# Calculated density and lattice parameter a of crystals of space group R-3 that contain selenium

The table covers 10 crystals of space group R-3 that contain selenium. Their density and lattice parameter a were obtained from calculations with PET-OMat-S in UPET.

| crystal | density (g/cm³) | a (Å) |
|---|---|---|
| MgSiSe3 | 4.42 | 6.451 |
| MgTiSe3 | 4.54 | 6.573 |
| MgHfSe3 | 6.01 | 6.744 |
| MgSnSe3 | 4.97 | 6.892 |
| Li3SbSe3 | 3.84 | 7.479 |
| FeCo3Se8 | 7.23 | 8.243 |
| Mn3RuSe8 | 7.39 | 8.305 |
| PdPt3Se8 | 9.00 | 8.891 |
| NdMo6Se8 | 7.10 | 9.540 |
| InMo6Se8 | 6.83 | 9.622 |

The density follows the lattice parameter a in most cases: a larger lattice parameter a, a higher density. InMo6Se8 has a larger lattice parameter a than Mn3RuSe8, 9.622 Å against 8.305 Å, but a lower density, 6.83 g/cm³ against 7.39 g/cm³. This runs against the trend. Li3SbSe3 versus MgTiSe3 is a further counterexample: the lattice parameter a is larger for Li3SbSe3 (7.479 Å against 6.573 Å), whereas the density is lower for Li3SbSe3 (3.84 g/cm³ against 4.54 g/cm³). The mean lattice parameter a is 6.665 Å for the 4 crystals that contain magnesium and 8.680 Å for all others.